Calculated values of elastic constant C33, formation energy and elastic constant C13 are given for 7 crystals of space group P4/mmm. All calculations were carried out in CP2K at the PBE+D3(BJ) level.

```json
[
  {"crystal": "SrCaGe2O6", "C33 (GPa)": 291, "formation energy (eV/atom)": -2.227, "C13 (GPa)": 94.9},
  {"crystal": "SrGe2PbO6", "C33 (GPa)": 264, "formation energy (eV/atom)": -1.789, "C13 (GPa)": 96.5},
  {"crystal": "RbGeIBr2", "C33 (GPa)": 54, "formation energy (eV/atom)": -1.232, "C13 (GPa)": 7.5},
  {"crystal": "RbSnIBr2", "C33 (GPa)": 47, "formation energy (eV/atom)": -1.308, "C13 (GPa)": 5.1},
  {"crystal": "CsRbCl2", "C33 (GPa)": 40, "formation energy (eV/atom)": -2.081, "C13 (GPa)": 7.5},
  {"crystal": "RbSrIBr2", "C33 (GPa)": 39, "formation energy (eV/atom)": -2.054, "C13 (GPa)": 4.4},
  {"crystal": "CsRbI2", "C33 (GPa)": 27, "formation energy (eV/atom)": -1.792, "C13 (GPa)": 5.7}
]
```

Of the crystals listed, SrCaGe2O6 has the highest elastic constant C33, 291 GPa, and CsRbI2 has the lowest elastic constant C33, 27 GPa. A broad positive relation between elastic constant C33 and elastic constant C13 is observed: a higher elastic constant C33 mostly goes with a higher elastic constant C13. Compare SrCaGe2O6 and SrGe2PbO6: the elastic constant C33 is higher for SrCaGe2O6 (291 GPa against 264 GPa), whereas the elastic constant C13 of SrCaGe2O6 is lower (94.9 GPa against 96.5 GPa). This does not follow the tendency. The mean elastic constant C33 is 203 GPa among the 3 crystals that contain germanium and 38 GPa among those that do not.